## Calculated values of maximum gap near the Fermi level, maximum shift of a host atom and defect formation energy, oxygen interstitials

Below are the maximum gap near the Fermi level, maximum shift of a host atom and defect formation energy of 16 oxygen interstitials. All values come from r2SCAN calculations run in the unnamed plane-wave code.

```
crystal      crystal structure                            defect  max. gap near the Fermi level (eV)  max. shift of a host atom (Å)  defect formation energy (eV)
CdO                   P4_2/mnm  O interstitial, cell of 33 atoms                                 0.4                            0.9                           0.9
LuTlSe2                   R-3m  O interstitial, cell of 29 atoms                                 0.6                            1.2                          −1.0
ZnHg2Te3                    C2  O interstitial, cell of 25 atoms                                 0.8                            0.4                          −1.0
ScAlIn3N5                  R3m  O interstitial, cell of 31 atoms                                 0.9                            0.6                          −0.9
Ga2InP3                  I-4m2  O interstitial, cell of 31 atoms                                 1.5                            0.5                          −1.4
MgTe                 NiAs type  O interstitial, cell of 49 atoms                                 1.6                            0.8                          −1.6
Zn4Te2SeS                   Cm  O interstitial, cell of 33 atoms                                 1.6                            0.7                          −0.2
BaS2                      C2/c  O interstitial, cell of 25 atoms                                 1.7                            0.3                          −1.1
NaCoO2                    R-3m  O interstitial, cell of 29 atoms                                 1.8                            0.5                           2.2
Zn5Cd2Se2S5                R3m  O interstitial, cell of 43 atoms                                 1.8                            0.5                           0.4
SnSiO4                  C222_1  O interstitial, cell of 25 atoms                                 3.1                            1.0                           1.6
LaCl3                   P6_3/m  O interstitial, cell of 25 atoms                                 3.8                            0.8                           0.8
Li2SiO3                 Cmc2_1  O interstitial, cell of 49 atoms                                 4.7                            0.7                           2.1
Th2SiGeO8                I-4m2  O interstitial, cell of 49 atoms                                 5.0                            1.0                           1.5
MgO                  rock salt  O interstitial, cell of 55 atoms                                 5.1                            0.7                           8.8
ZnBe5O6                     Cm  O interstitial, cell of 37 atoms                                 5.2                            0.7                           2.2
```

As a rule, the defect formation energy rises as the maximum gap near the Fermi level rises, although individual crystals deviate. Compare the O interstitial in BaS2 and the O interstitial in CdO: the maximum gap near the Fermi level is 1.7 eV for the O interstitial in BaS2 and 0.4 eV for the O interstitial in CdO, so the O interstitial in BaS2 has the larger maximum gap near the Fermi level. Its defect formation energy is nevertheless lower, at −1.1 eV against 0.9 eV. The O interstitial in MgTe and the O interstitial in LuTlSe2 also run against the tendency. The maximum gap near the Fermi level of the O interstitial in MgTe is larger, at 1.6 eV compared with 0.6 eV, but its defect formation energy, −1.6 eV, is lower than that of the O interstitial in LuTlSe2 (−1.0 eV). A mean defect formation energy of 2.8 eV is found for the 7 crystals that contain oxygen. The other crystals average −0.7 eV. Only neutral defects are considered, and atoms are exchanged with the pure elements in the energies given.